The electron affinity, ionisation energy and band gap of 9 films that contain zinc were computed in GPAW at the PBEsol+D3(BJ) level and are listed here. All calculations use structures previously relaxed with PBEsol.

| crystal | crystal structure | film | electron affinity (eV) | ionisation energy (eV) | band gap (eV) |
|---|---|---|---|---|---|
| ZnS(11-20) | wurtzite | 3.8 Å | 3.165 | 6.312 | 3.1 |
| Zn3HgS4(010) | Cm | 3.9 Å | 3.510 | 6.194 | 2.7 |
| KLiZnS2(100) | I-4m2 | 3.9 Å | 2.163 | 4.782 | 2.6 |
| ZnBe3Cd2Te3Se3(10-10) | P31m | 6.1 Å | 3.546 | 5.663 | 2.1 |
| MgZnTe2(11-20) | P3m1 | 11.0 Å | 3.456 | 5.538 | 2.1 |
| ZnCd2SeS2(100) | Imm2 | 6.1 Å | 4.043 | 5.833 | 1.8 |
| MgZn3O4(11-20) | P3m1 | 6.5 Å | 4.225 | 6.001 | 1.8 |
| ZnSiO3(100) | C2/m | 17.6 Å | 4.835 | 6.317 | 1.5 |
| ZnSiN2(11-20) | P3m1 | 9.1 Å | 4.090 | 5.167 | 1.1 |

The largest electron affinity in the table belongs to ZnSiO3(100), at 4.835 eV, and the smallest to KLiZnS2(100), at 2.163 eV. Crystals with a larger band gap mostly have a smaller electron affinity. ZnS(11-20) and KLiZnS2(100) run against this tendency: ZnS(11-20) has the larger band gap (3.1 eV against 2.6 eV), yet its electron affinity is larger, 3.165 eV against 2.163 eV.